Calculated data: distance to the site's neighbours and density of states near the Fermi level of 9 point defects in crystals that contain hafnium. Method: r2SCAN. Program: VASP 6.6.1.

```
crystal  crystal structure                      defect  mean distance to neighbours (Å)  DOS within 0.4 eV of the Fermi level (states/eV per atom)
Hf3CN2                P2/m   B-doped, cell of 24 atoms                           2.2886                                                       0.22
Zr3HfN4              P-6m2   B-doped, cell of 32 atoms                           2.3085                                                       0.26
Hf2InC            P6_3/mmc   P-doped, cell of 32 atoms                           2.4262                                                       0.28
ZrHf3N4               Pmmm                     12.5% C                           2.2514                                                       0.28
HfSi                  Pnma                      25% Nb                           2.6997                                                       0.34
HfTi7N8               C2/m                     6.25% O                           2.2297                                                       0.41
HfAl                P4/mmm                    6.25% Nb                           2.9341                                                       0.63
HfIr3           Cu3Au type  Ti-doped, cell of 32 atoms                           2.7464                                                       0.66
HfV2           cubic Laves  Mn-doped, cell of 24 atoms                           2.9630                                                       1.83
```

The distance to the site's neighbours follows the density of states near the Fermi level in most cases. A higher density of states near the Fermi level tends to mean a larger distance to the site's neighbours. HfTi7N8 with 6.25% O goes against this: its density of states near the Fermi level is higher than that of B-doped Zr3HfN4 (0.41 states/eV per atom against 0.26 states/eV per atom), yet its distance to the site's neighbours is smaller (2.2297 Å against 2.3085 Å). The mean distance to the site's neighbours is 2.2695 Å over the 4 crystals that contain nitrogen. Over the others it is 2.7539 Å.